Distance to the site's neighbours and substitution energy for a set of point defects in crystals that contain tellurium

Using the unnamed code with PBE, I obtained distance to the site's neighbours and substitution energy for 9 point defects in crystals that contain tellurium. These are listed in the table.

| crystal | crystal structure | defect | mean distance to neighbours (Å) | substitution energy (eV) |
|---|---|---|---|---|
| GeSb2Te4 | R3m | I-doped, cell of 28 atoms | 3.23 | 0.256 |
| InBTeF4 | F-43m | As-doped, cell of 28 atoms | 3.15 | 1.431 |
| Pb3TeS2 | P-3m1 | Se-doped, cell of 24 atoms | 3.15 | -0.328 |
| GaInTe2 | – | Pb-doped, sheet, cell of 36 atoms | 3.04 | 0.863 |
| CdHgTeSe | R3m | Bi-doped, cell of 28 atoms | 2.86 | 1.862 |
| Cd2TeSe | R3m | Sb-doped, −1.2% biaxial strain in the (0001) plane, cell of 28 atoms | 2.77 | 1.526 |
| CdHgTeS | P-4m2 | As-doped, cell of 32 atoms | 2.62 | 1.254 |
| HgTe | P3_221 | Se-doped, cell of 24 atoms | 2.55 | -0.115 |
| In2Te2S | Cm | Si-doped, cell of 30 atoms | 2.47 | 1.154 |

The largest value of distance to the site's neighbours in this set, 3.23 Å, is that of I-doped GeSb2Te4. The smallest, 2.47 Å, is that of Si-doped In2Te2S. In this table, knowing the distance to the site's neighbours of a crystal tells me little about its substitution energy. The mean distance to the site's neighbours is 2.68 Å for the 3 crystals that contain mercury and 2.97 Å for those that do not.

Defect energies are for neutral defects, with atoms exchanged with the pure elements.